### Table of computed distance to the site's neighbours and maximum gap near the Fermi level for magnesium-doped crystals

For 6 magnesium-doped crystals, the table reports the distance to the site's neighbours and maximum gap near the Fermi level. All entries come from PBEsol calculations that we run in the unnamed plane-wave code.

```
crystal	crystal structure	defect	mean distance to neighbours (Å)	max. gap near the Fermi level (eV)
Al2GaInN4	Cm	Mg-doped, cell of 32 atoms	2.06	1.8
Na2Ge3P3	C2/m	Mg-doped, cell of 32 atoms	3.28	0.7
Zn5Cd5Te8S2	Cm	Mg-doped, cell of 40 atoms	2.76	0.3
ZnIn2Se4	I-4	Mg-doped, +0.75% biaxial strain in the (001) plane, cell of 35 atoms	2.58	1.0
TiO2	I4_1/amd	Mg-doped, cell of 30 atoms	2.05	2.1
GaN	zinc blende	Mg-doped, cell of 32 atoms	2.04	1.8
```

A larger distance to the site's neighbours mostly goes with a smaller maximum gap near the Fermi level in this set. The trend does not hold for Mg-doped Na2Ge3P3 and Mg-doped Zn5Cd5Te8S2. Although the distance to the site's neighbours of Mg-doped Na2Ge3P3 is larger (3.28 Å against 2.76 Å), its maximum gap near the Fermi level is larger (0.7 eV against 0.3 eV). Of all entries, Mg-doped TiO2 shows the largest maximum gap near the Fermi level, at 2.1 eV, while Mg-doped Zn5Cd5Te8S2 shows the smallest maximum gap near the Fermi level, at 0.3 eV.